Calculations with rev-vdW-DF2, carried out in CP2K, yielded the mean nearest-neighbour distance, band gap and density of the 11 crystals of space group Imma shown in the table. Unlike the other columns, the mean atomic mass is derived directly from the formula rather than calculated.

```
crystal    mean atomic mass (u)  mean nearest-neighbour distance (Å)  band gap (eV)  density (g/cm³)
ZrVW                        109                               2.7852          0.000            10.42
SrHfO3                       63                               2.1661          4.018             7.63
Zn2SnO4                      45                               2.0468          0.652             6.14
HfSnTe2S2                   103                               2.6769          0.000             6.07
SrSnO3                       51                               2.1804          1.448             6.07
SrZrO3                       45                               2.1909          3.526             5.32
SrTiO3                       37                               2.0983          1.859             5.04
Mg2SnO4                      33                               2.0526          2.243             4.54
SiGe2                        58                               2.4370          0.430             4.23
Ca2SnO4                      38                               2.1647          1.789             4.11
MoGeS4                       49                               2.4164          0.000             4.09
```

A general tendency is observed for the mean nearest-neighbour distance and the mean atomic mass to rise together. One departure is seen for MoGeS4, whose mean nearest-neighbour distance of 2.4164 Å is larger than the 2.1661 Å of SrHfO3, while its mean atomic mass of 49 u is lower than the 63 u of SrHfO3. Along the series SrTiO3 2.0983 Å, SrZrO3 2.1909 Å, SrHfO3 2.1661 Å, where only one element changes down a group, the mean nearest-neighbour distance rises at some steps and falls at others.